# Calculated density, formation energy and volume per atom of crystals of space group Pnnm

Calculations with PET-OMat-S in UPET 0.3.1 were made for 9 crystals of space group Pnnm, and the density, formation energy and volume per atom obtained from them are listed below.

```
crystal,density (g/cm³),formation energy (eV/atom),volume per atom (Å³)
CaCl2,2.109,-2.5885,29.13
InSe,5.547,-0.4859,29.00
GaSe,4.511,-0.5005,27.37
AlSe,3.222,-0.6392,27.30
La4S3N2,5.218,-1.9768,24.04
RuSb2,8.743,-0.2165,21.82
CuSe2,6.171,-0.0907,19.87
Pt2Si,14.846,-0.4862,15.59
OsP2,9.334,-0.5212,14.95
```

- In most cases, a crystal with a larger volume per atom than another had a lower density.
- An exception was found in InSe and AlSe. Although the volume per atom was larger for InSe (29.00 Å³) than for AlSe (27.30 Å³), the density of InSe was higher: 5.547 g/cm³ against 3.222 g/cm³.
- InSe was the denser of the two even though its volume per atom was larger. The reason was the mass of its atoms: their mean mass was 97 u, against 53 u for AlSe, and density is the mean atomic mass divided by the volume per atom.
- For the 4 crystals that contain selenium, the mean volume per atom was 25.89 Å³. For the rest of the table it was 21.11 Å³.
- Of all the crystals listed, CaCl2 had the largest volume per atom and OsP2 the smallest.